Here are 12 crystals of space group Cm together with their minimum optical phonon frequency and maximum zone-centre phonon frequency without LO shift. These values are calculated, not measured: the method is PET-OMAD-S, and the program is UPET. The mean atomic mass is not a calculated result. It follows directly from the formula.

```
crystal      min. optical phonon at Γ (cm⁻¹)  mean atomic mass (u)  max. phonon at Γ, no LO shift (cm⁻¹)
Al3Ga3AsN5                                98                 36.26                                752.51
AlIn4P5                                   61                 64.11                                406.10
Ge3SnS4                                   66                 58.10                                279.05
ZrSi2Ge3                                  54                 60.88                                421.08
LaY3Pt4Bi4                                56                168.49                                173.76
Zn3CdSe4                                  39                 78.05                                213.93
SiSnPb                                    32                118.00                                417.96
Sc4GaInN6                                107                 37.37                                635.43
Ge3Sn2Te4Se                               39                104.47                                164.21
MgAl4SnN6                                169                 27.92                                736.56
Si5Ge5Sn2                                 40                 61.75                                440.00
Al2In4PN5                                 67                 51.19                                653.92
```

In this set, Al3Ga3AsN5 has the highest maximum zone-centre phonon frequency without LO shift: 752.51 cm⁻¹. Ge3Sn2Te4Se lies at the other end, with 164.21 cm⁻¹. A rough rule holds in this set. A higher maximum zone-centre phonon frequency without LO shift tends to come with a lower mean atomic mass. Treat it as a tendency only. Here is a case that breaks the rule. SiSnPb has a maximum zone-centre phonon frequency without LO shift of 417.96 cm⁻¹, Ge3SnS4 one of 279.05 cm⁻¹. So the maximum zone-centre phonon frequency without LO shift is higher for SiSnPb. Its mean atomic mass is 118.00 u, though, and that is higher than 58.10 u for Ge3SnS4. Take ZrSi2Ge3 and SiSnPb. By maximum zone-centre phonon frequency without LO shift they are almost twins, at 421.08 cm⁻¹ and 417.96 cm⁻¹. By mean atomic mass they differ clearly, at 60.88 u and 118.00 u.